Each row of the table is one of 12 crystals that contain phosphorus, and the columns give the net spin moment per atom and volume per atom. These numbers were not measured but calculated, with PBEsol in VASP.

| crystal | structure | net moment per atom (μB) | volume per atom (Å³) |
|---|---|---|---|
| MnCrP8 | C2 | 0.128 | 14.5 |
| V2Sb2P3Cl3 | Pmm2 | 0.395 | 21.5 |
| Li4Fe4As3P | Amm2 | 0.076 | 13.8 |
| CrWPO | P4/nmm | 0.000 | 15.8 |
| BaCo2P2 | I4/mmm | 0.133 | 17.3 |
| LiMnPO4 | R-3 | 0.714 | 11.8 |
| FeNi2MoP2 | Amm2 | 0.291 | 11.4 |
| CsCr2P2 | I4/mmm | 0.889 | 22.3 |
| Ni3P2O8 | P2_1/c | 0.462 | 10.4 |
| Fe2PBr | R-3m | 0.492 | 14.4 |
| HfTiNb4Mn2P4 | Pm | 0.300 | 14.3 |
| Fe2Sb2P3Cl3 | Pmm2 | 0.442 | 19.7 |

The net spin moment per atom spans a range from 0.000 μB for CrWPO up to 0.889 μB for CsCr2P2. These are the smallest and largest values in the table. If we compare the volume per atom with the net spin moment per atom, no clear pattern appears. Knowing one of them here does not tell us much about the other. MnCrP8 and Fe2PBr have nearly the same volume per atom, 14.5 Å³ and 14.4 Å³, but their net spin moment per atom differs clearly: 0.128 μB against 0.492 μB.